Sheets that contain zinc and their energy above the bulk and band gap

Calculations with PBE+D3(BJ) in Quantum ESPRESSO gave the energy above the bulk and band gap of 14 sheets that contain zinc. The table shows the results.

```
crystal	form	energy above the bulk (J/m²)	band gap (eV)
Mg2ZnCl6	2 layers	0.207	4.74
MgZnCl4	4 layers	0.210	4.45
ZnCdCl4	2 layers	0.205	3.90
ZnCl2	5 layers	0.201	3.89
ZnSnBr6	3 layers	0.209	1.84
ZnPbSe2	single layer	0.339	1.39
Zn2PI	2 layers	0.344	1.04
ZnPbTe2	2 layers	0.342	0.90
Zn2NCl	3 layers	0.386	0.00
ZnSiS3	2 layers	0.456	0.00
Zn2PBr	4 layers	0.331	0.00
ZnSiCS	5 layers	0.509	0.00
ZnSiGe2Te2	single layer	0.618	0.00
ZnIn2S4	single layer	0.580	0.00
```

Crystals with a higher energy above the bulk mostly have a smaller band gap. Zn2PI and Zn2PBr go against this trend. Zn2PI has the higher energy above the bulk of the two, 0.344 J/m² against 0.331 J/m². Yet its band gap is larger: 1.04 eV against 0.00 eV.